Computed values: elastic constant C44, Debye temperature, refractive index and band gap of crystals that contain oxygen

VASP 6.6.1 was used with PBEsol to calculate the elastic constant C44, Debye temperature, refractive index and band gap of 12 crystals that contain oxygen. The table gives the results.

| crystal | C44 (GPa) | elastic Debye temperature (K) | long-wavelength refractive index | band gap (eV) |
|---|---|---|---|---|
| Mg4SiGeO8 (F-43m) | 121.15 | 811.69 | 1.792 | 3.885 |
| K2TaPO6 (Fm-3m) | 161.22 | 759.05 | 2.216 | 2.837 |
| MgAl4PbO8 (F-43m) | 49.38 | 452.48 | 2.013 | 1.962 |
| RbAlO2 (Fd-3m) | 74.19 | 440.88 | 1.686 | 3.354 |
| InAsO4 (I4_1/a) | 36.50 | 426.12 | 2.198 | 1.358 |
| CaMoO4 (I4_1/a) | 33.00 | 413.44 | 2.020 | 3.354 |
| LuScO3 (P-3m1) | 98.43 | 353.05 | 2.191 | 3.652 |
| ScAuO2 (R-3m) | 18.50 | 319.82 | 2.762 | 1.819 |
| HfSiO4 (F-43m) | 29.26 | 309.75 | 1.498 | 4.915 |
| TiO2 (P6_222) | 8.28 | 303.24 | 1.914 | 3.389 |
| Rb3NbO8 (I-42m) | 10.35 | 249.57 | 1.686 | 2.827 |
| AgNO3 (R-3c) | 11.21 | 216.08 | 2.056 | 1.502 |

The elastic constant C44 ranges from 8.28 GPa for TiO2 to 161.22 GPa for K2TaPO6. The elastic constant C44 tends to follow the Debye temperature. It is mostly higher where the Debye temperature is higher. MgAl4PbO8 is an exception. Its Debye temperature is higher than that of LuScO3, 452.48 K against 353.05 K. Yet its elastic constant C44 is lower, 49.38 GPa against 98.43 GPa.